**Volume per atom and density for a set of crystals of two elements**

For this exercise we computed the volume per atom and density of 10 crystals of two elements with PBE, using VASP, and collected the results in the following table.

```
crystal,structure,volume per atom (Å³),density (g/cm³)
Ir2Ru,P-3m1,14.3,18.7
Ti2W3,R-3m,16.1,13.3
AlRu7,P-6m2,13.8,11.0
Ge2Se,R3m,21.4,5.8
Al5Cu3,I4/mmm,14.5,4.7
Si5As3,Im-3m,16.5,4.6
RuSi4,Cmmm,15.7,4.5
Ti3H,Cu3Au type,14.3,4.2
Al3As,P4/mmm,20.2,3.2
Al6N,Cm,15.5,2.7
```

The volume per atom is largest for Ge2Se, at 21.4 Å³, and smallest for AlRu7, at 13.8 Å³. The volume per atom and the density do not appear to be related in any clear way for these crystals.

Dividing the mean atomic mass by the volume per atom gives the density. For masses in u and volumes in Å³, the conversion factor to g/cm³ is 1.6605. Compare Ir2Ru and Al5Cu3: their volume per atom is almost the same (14.3 Å³ and 14.5 Å³), but their density clearly differs, 18.7 g/cm³ against 4.7 g/cm³. A mean volume per atom of 14.6 Å³ is found for the 3 crystals that contain ruthenium, against 16.9 Å³ for all the others.